Calculated electron affinity, ionisation energy, band gap and surface energy relative to the bulk and H2 of films with (110) faces

Here we collect 7 films with (110) faces and their electron affinity, ionisation energy, band gap and surface energy relative to the bulk and H2. Every value was calculated with r2SCAN, using GPAW.

| crystal | crystal structure | film | electron affinity (eV) | ionisation energy (eV) | band gap (eV) | surface energy against bulk and H2 (J/m²) |
|---|---|---|---|---|---|---|
| Ge(110) | diamond | 18.3 Å, H-capped | 3.6 | 4.3 | 0.709 | 0.37 |
| Si3Sn(110) | C2/m | 11.6 Å, H-capped | 3.6 | 4.9 | 1.368 | 0.25 |
| SiGe2Sn(110) | I-42d | 6.3 Å, H-capped | 3.2 | 4.8 | 1.621 | 0.34 |
| Si(110) | Ia-3 | 4.7 Å, H-capped | 2.8 | 5.2 | 2.376 | 0.02 |
| SiGe(110) | zinc blende | 4.0 Å, H-capped | 2.7 | 5.1 | 2.436 | 0.24 |
| SiC(110) | zinc blende | 4.6 Å, H-capped | 2.3 | 5.4 | 3.126 | −0.07 |
| C(110) | diamond | 7.5 Å, H-capped | 0.6 | 3.2 | 2.559 | −0.81 |

The surface energy relative to the bulk and H2 ranges from −0.81 J/m² for C(110) up to 0.37 J/m² for Ge(110). On the whole, the surface energy relative to the bulk and H2 and the electron affinity go up together: a higher surface energy relative to the bulk and H2 tends to come with a larger electron affinity. The trend breaks for SiGe2Sn(110) and Si3Sn(110). SiGe2Sn(110) has a surface energy relative to the bulk and H2 of 0.34 J/m² and Si3Sn(110) one of 0.25 J/m², yet the electron affinity is 3.2 eV for SiGe2Sn(110) and 3.6 eV for Si3Sn(110), so smaller for SiGe2Sn(110). The mean surface energy relative to the bulk and H2 is 0.32 J/m² for the 3 crystals that contain germanium and −0.15 J/m² for all other crystals in the table.